The density of states near the Fermi level, volume per atom and Fermi velocity given here for 14 crystals that contain vanadium were calculated, with AM05 as the method and VASP as the code. The mean atomic mass is not a result of the calculations. It follows directly from the formula.

```json
[
  {"crystal": "VIrRuGe (P4mm)", "DOS within 0.2 eV of the Fermi level (states/eV per atom)": 0.840, "mean atomic mass (u)": 104.22, "volume per atom (Å³)": 13.49, "mean Fermi velocity (×10⁵ m/s)": 3.81},
  {"crystal": "V2Sn (I4/mmm)", "DOS within 0.2 eV of the Fermi level (states/eV per atom)": 0.671, "mean atomic mass (u)": 73.53, "volume per atom (Å³)": 15.34, "mean Fermi velocity (×10⁵ m/s)": 3.29},
  {"crystal": "VNi2Sb (Heusler)", "DOS within 0.2 eV of the Fermi level (states/eV per atom)": 1.048, "mean atomic mass (u)": 72.52, "volume per atom (Å³)": 13.31, "mean Fermi velocity (×10⁵ m/s)": 2.00},
  {"crystal": "TaVSiC (R3m)", "DOS within 0.2 eV of the Fermi level (states/eV per atom)": 0.882, "mean atomic mass (u)": 68.00, "volume per atom (Å³)": 12.56, "mean Fermi velocity (×10⁵ m/s)": 3.51},
  {"crystal": "VWN2 (Imm2)", "DOS within 0.2 eV of the Fermi level (states/eV per atom)": 0.491, "mean atomic mass (u)": 65.70, "volume per atom (Å³)": 9.21, "mean Fermi velocity (×10⁵ m/s)": 4.11},
  {"crystal": "V3Ag (Cu3Au type)", "DOS within 0.2 eV of the Fermi level (states/eV per atom)": 1.634, "mean atomic mass (u)": 65.17, "volume per atom (Å³)": 13.93, "mean Fermi velocity (×10⁵ m/s)": 2.42},
  {"crystal": "VGeSnC (P3m1)", "DOS within 0.2 eV of the Fermi level (states/eV per atom)": 0.639, "mean atomic mass (u)": 63.57, "volume per atom (Å³)": 17.81, "mean Fermi velocity (×10⁵ m/s)": 2.84},
  {"crystal": "V3Zn (Cu3Au type)", "DOS within 0.2 eV of the Fermi level (states/eV per atom)": 1.554, "mean atomic mass (u)": 54.55, "volume per atom (Å³)": 13.03, "mean Fermi velocity (×10⁵ m/s)": 2.44},
  {"crystal": "VNiSi (half-Heusler)", "DOS within 0.2 eV of the Fermi level (states/eV per atom)": 1.341, "mean atomic mass (u)": 45.91, "volume per atom (Å³)": 13.23, "mean Fermi velocity (×10⁵ m/s)": 1.45},
  {"crystal": "NbVCN (P3m1)", "DOS within 0.2 eV of the Fermi level (states/eV per atom)": 0.506, "mean atomic mass (u)": 42.47, "volume per atom (Å³)": 9.60, "mean Fermi velocity (×10⁵ m/s)": 3.71},
  {"crystal": "NbVBC (P3m1)", "DOS within 0.2 eV of the Fermi level (states/eV per atom)": 0.453, "mean atomic mass (u)": 41.67, "volume per atom (Å³)": 10.23, "mean Fermi velocity (×10⁵ m/s)": 5.34},
  {"crystal": "VN (rock salt)", "DOS within 0.2 eV of the Fermi level (states/eV per atom)": 0.827, "mean atomic mass (u)": 32.47, "volume per atom (Å³)": 8.47, "mean Fermi velocity (×10⁵ m/s)": 4.48},
  {"crystal": "VC (rock salt)", "DOS within 0.2 eV of the Fermi level (states/eV per atom)": 0.543, "mean atomic mass (u)": 31.48, "volume per atom (Å³)": 8.69, "mean Fermi velocity (×10⁵ m/s)": 4.83},
  {"crystal": "VO2 (fluorite)", "DOS within 0.2 eV of the Fermi level (states/eV per atom)": 0.651, "mean atomic mass (u)": 27.65, "volume per atom (Å³)": 8.63, "mean Fermi velocity (×10⁵ m/s)": 1.49}
]
```

The density of states near the Fermi level ranges from 0.453 states/eV per atom for NbVBC to 1.634 states/eV per atom for V3Ag. As a rule, the Fermi velocity tends to be lower where the density of states near the Fermi level is higher. Compare VIrRuGe and VGeSnC: VIrRuGe has a higher density of states near the Fermi level, 0.840 states/eV per atom against 0.639 states/eV per atom, and still its Fermi velocity of 3.81 ×10⁵ m/s is higher than the 2.84 ×10⁵ m/s of VGeSnC. If we take only the 5 crystals that contain carbon, the mean density of states near the Fermi level is 0.605 states/eV per atom, compared with 1.006 states/eV per atom for the remaining ones.

These results say nothing about whether every crystal listed can actually be made. Some of them exist only on paper.